### Density and volume per atom of crystals of three elements

The table below gives the density and volume per atom of 8 crystals of three elements, calculated with SevenNet-0 in SevenNet. The mean atomic mass is not a calculated result but follows directly from the chemical formula.

| crystal | structure | mean atomic mass (u) | density (g/cm³) | volume per atom (Å³) |
|---|---|---|---|---|
| K2HN | R3m | 23 | 1.88 | 20.563 |
| Na2AgN | P4/mmm | 42 | 2.98 | 23.380 |
| Ti2Si3Ge | C2 | 42 | 4.76 | 14.686 |
| Cu2SiTe3 | Imm2 | 90 | 5.62 | 26.501 |
| Ta3VO10 | Pm | 54 | 6.50 | 13.751 |
| Fe2MoB4 | Immm | 36 | 7.14 | 8.337 |
| MgCo6Ge6 | P6/mmm | 63 | 7.88 | 13.192 |
| Mn3FeIr12 | Im-3m | 158 | 18.87 | 13.901 |

As a rule, though not without exceptions, the crystals with a higher density are those with a smaller volume per atom. Cu2SiTe3 and K2HN illustrate an exception: the density of Cu2SiTe3 (5.62 g/cm³) is higher than that of K2HN (1.88 g/cm³), but the volume per atom of Cu2SiTe3 (26.501 Å³) is larger than that of K2HN (20.563 Å³).

Cu2SiTe3 takes up more volume per atom than K2HN, yet its atoms weigh 90 u on average against 23 u. This heavier mean mass accounts for its greater density. Likewise, Mn3FeIr12 has a higher density than Fe2MoB4 (18.87 g/cm³ and 7.14 g/cm³ respectively), whereas its volume per atom, at 13.901 Å³, is larger than that of Fe2MoB4, at 8.337 Å³. The denser crystal is Mn3FeIr12, even though its volume per atom is larger than that of Fe2MoB4. This is because its atoms are heavier on average (158 u, compared with 36 u). The volume per atom ranges from 8.337 Å³ for Fe2MoB4 up to 26.501 Å³ for Cu2SiTe3.